**A comparison of band gaps among crystals with the wurtzite structure**

The following table summarises calculated band gaps for 12 crystals with the wurtzite structure, obtained with WC in FLEUR. The geometries were taken from an earlier relaxation with r2SCAN. The mean atomic mass listed in the table is obtained from the formula, not from the calculations.

```
crystal  mean atomic mass (u)  band gap (eV)
HgS                       116          0.000
InSb                      118          0.000
InAs                       95          0.000
InBi                      162          0.000
GaSb                       96          0.000
GaAs                       72          0.346
InP                        73          0.525
ZnTe                       96          1.123
GaP                        50          1.267
GaN                        42          1.832
SiC                        20          2.157
LiI                        67          4.284
```

Sorting the crystals by mean atomic mass reveals a general tendency for the band gap to be smaller where the mean atomic mass is higher. The trend does not hold for every pair. For ZnTe the mean atomic mass is 96 u, higher than the 72 u of GaAs, but the band gap of ZnTe is 1.123 eV, which is larger than the 0.346 eV found for GaAs.